This table collects the layer spacing, mean nearest-neighbour distance and energy above the bulk of 12 sheets that contain molybdenum. The values come from PET-MAD-S 1.6+D3(BJ) calculations carried out in UPET.

| crystal | form | layer spacing (Å) | mean nearest-neighbour distance (Å) | energy above the bulk (J/m²) |
|---|---|---|---|---|
| NbReMoS6 | 2 layers | 6.123 | 2.401 | 0.50 |
| V2MoSiO10 | 2 layers | 4.488 | 1.660 | 0.60 |
| WMoO4 | 3 layers | 5.171 | 2.012 | 0.48 |
| WMo2S6 | 2 layers | 6.135 | 2.404 | 0.53 |
| Li2Mo6P3Cl3 | 2 layers | 7.146 | 2.516 | 0.44 |
| WMoSe3S | 2 layers | 6.522 | 2.464 | 0.45 |
| Mo4Se5S3 | 2 layers | 6.494 | 2.453 | 0.45 |
| MoPBr | 3 layers | 6.359 | 2.481 | 0.59 |
| W3MoS8 | 2 layers | 6.140 | 2.406 | 0.54 |
| W2MoSe2S4 | 2 layers | 6.299 | 2.429 | 0.50 |
| WMoTe2Se2 | 2 layers | 6.796 | 2.610 | 0.47 |
| W2MoS6 | 3 layers | 6.131 | 2.404 | 0.54 |

The energy above the bulk and the layer spacing broadly move in opposite directions across the table. Compare MoPBr and WMoO4. The energy above the bulk is higher for MoPBr (0.59 J/m²) than for WMoO4 (0.48 J/m²), while the layer spacing is larger for MoPBr (6.359 Å) than for WMoO4 (5.171 Å). The same holds for W3MoS8 relative to NbReMoS6. At 0.54 J/m², its energy above the bulk is higher than the 0.50 J/m² of NbReMoS6, yet its layer spacing, 6.140 Å, is larger than the 6.123 Å of NbReMoS6.